Calculated density and volume per atom for a set of crystals that contain carbon

Here we give the density and volume per atom for 18 crystals that contain carbon. These are calculated values, obtained with r2SCAN in VASP 6.6.1.

```
crystal              density (g/cm³)  volume per atom (Å³)
Ca3Hf3Pb2C2 (P-4m2)              8.6                21.007
Na4SrCO (P-6m2)                  2.4                20.818
Zr3NbGe2C2 (Cmm2)                5.5                20.259
Si2Ge2PbC (Cm)                   6.0                19.556
Si6Ge5C (P31m)                   4.0                18.960
MgZnP2C2 (Pmm2)                  3.0                16.458
HfC (P6_3mc)                    10.2                15.571
Hf8C5 (R-3m)                    12.5                15.166
TiTa3C2 (P3m1)                  12.5                13.662
Ti4W2CN (P-3m1)                  9.1                13.322
ZrC (NiAs type)                  6.6                13.053
Hf5PCN3 (Cm)                    12.5                12.935
Ni3PbC (Pm-3m)                  10.9                12.020
HfTa2C3 (P-3m1)                 13.8                11.526
Ta6NbC7 (R-3m)                  13.4                11.164
Ta2VW3C6 (Cm)                   13.5                10.598
NbW2Mo3C6 (P3m1)                10.7                10.591
TiTaWC3 (I4mm)                  11.7                10.589
```

There is a general trend for the volume per atom to fall as the density rises, although it does not hold for every crystal. The trend has exceptions. Ca3Hf3Pb2C2 has a higher density than MgZnP2C2 (8.6 g/cm³ against 3.0 g/cm³), yet its volume per atom, 21.007 Å³, is larger than that of MgZnP2C2, 16.458 Å³. Ca3Hf3Pb2C2 is denser than MgZnP2C2 even though its atoms take up more room. The reason is the mean atomic mass: 109.4 u for Ca3Hf3Pb2C2 against 29.3 u for MgZnP2C2. Likewise, Hf8C5 has a higher density than NbW2Mo3C6 (12.5 g/cm³ and 10.7 g/cm³), and yet the volume per atom is larger for Hf8C5, with 15.166 Å³ as opposed to 10.591 Å³ for NbW2Mo3C6. The higher density of Hf8C5 despite its larger volume per atom comes from its heavier atoms. On average they weigh 114.5 u, compared with 68.4 u in NbW2Mo3C6. The density ranges from 2.4 g/cm³ for Na4SrCO to 13.8 g/cm³ for HfTa2C3. If we split the table into crystals that contain tantalum and those that do not, the 5 in the first group have a mean density of 13.0 g/cm³ and the rest a mean of 7.8 g/cm³. Some of the crystals considered here exist only on paper, and calculations like these do not show which of them can be made.